**Crystals of three elements and their calculated Poisson's ratio, elastic constant C13 and elastic constant C33**

The entries in the table are the Poisson's ratio, elastic constant C13 and elastic constant C33 of 10 crystals of three elements, computed with PBE in SIESTA.

| crystal | structure | Poisson's ratio | C13 (GPa) | C33 (GPa) |
|---|---|---|---|---|
| KTlBr2 | P-3m1 | 0.35 | 15 | 34 |
| ZnCd2Te3 | I-4m2 | 0.34 | 30 | 47 |
| HgCdTe2 | R3m | 0.36 | 25 | 58 |
| ZnSiSb2 | R3m | 0.33 | 25 | 83 |
| Ge2SeS | R-3m | 0.20 | 35 | 94 |
| LaZn3Si2 | P6/mmm | 0.29 | 53 | 151 |
| MgGeN2 | R3m | 0.27 | 49 | 281 |
| GaCuO2 | P6_3/mmc | 0.34 | 91 | 438 |
| HfTiC2 | P4/mmm | 0.20 | 107 | 508 |
| TaNbN2 | P-6 | 0.25 | 148 | 629 |

If the crystals are compared in pairs, the one with the higher elastic constant C33 mostly has the lower Poisson's ratio. An exception is found in GaCuO2 and Ge2SeS, where the crystal with the higher elastic constant C33, GaCuO2 (438 GPa against 94 GPa), has the higher Poisson's ratio, 0.34 against 0.20.